## Volume per atom, density and maximum zone-centre phonon frequency without LO shift of crystals of three elements

The table holds 8 crystals of three elements. It lists their volume per atom, density and maximum zone-centre phonon frequency without LO shift. SIESTA 5.4.2 was used to compute these with revPBE. The column for mean atomic mass needs no calculation. It follows directly from the formula.

| crystal | structure | volume per atom (Å³) | mean atomic mass (u) | density (g/cm³) | max. phonon at Γ, no LO shift (cm⁻¹) |
|---|---|---|---|---|---|
| TlBiS2 | R-3m | 29.095 | 119.4 | 6.81 | 230 |
| Ca3PbO | Pm-3m | 23.765 | 68.7 | 4.80 | 263 |
| GaAlSb2 | P3m1 | 31.105 | 85.1 | 4.54 | 306 |
| Al3Sb2As | Imm2 | 28.413 | 66.6 | 3.89 | 331 |
| GaAl3N4 | P-43m | 11.063 | 25.8 | 3.88 | 684 |
| Ca3SnO | Pm-3m | 23.352 | 51.0 | 3.63 | 275 |
| Ca3GeO | Pm-3m | 21.897 | 41.8 | 3.17 | 317 |
| Ca3SiO | Pm-3m | 21.560 | 32.9 | 2.53 | 330 |

Crystals with a higher maximum zone-centre phonon frequency without LO shift mostly have a lower mean atomic mass. This is a tendency, not a strict rule. An exception: Al3Sb2As has a maximum zone-centre phonon frequency without LO shift of 331 cm⁻¹, above the 317 cm⁻¹ of Ca3GeO. Its mean atomic mass, 66.6 u, is higher than the 41.8 u of Ca3GeO. Only one element differs along Ca3SiO 330 cm⁻¹, Ca3GeO 317 cm⁻¹, Ca3SnO 275 cm⁻¹, Ca3PbO 263 cm⁻¹. It moves down the periodic table within its group. The maximum zone-centre phonon frequency without LO shift goes down each time. The maximum zone-centre phonon frequency without LO shift ranges from 230 cm⁻¹ to 684 cm⁻¹. The low end is TlBiS2. The high end is GaAl3N4. The mean maximum zone-centre phonon frequency without LO shift is 440 cm⁻¹ for the 3 crystals that contain aluminium. It is 283 cm⁻¹ for the others.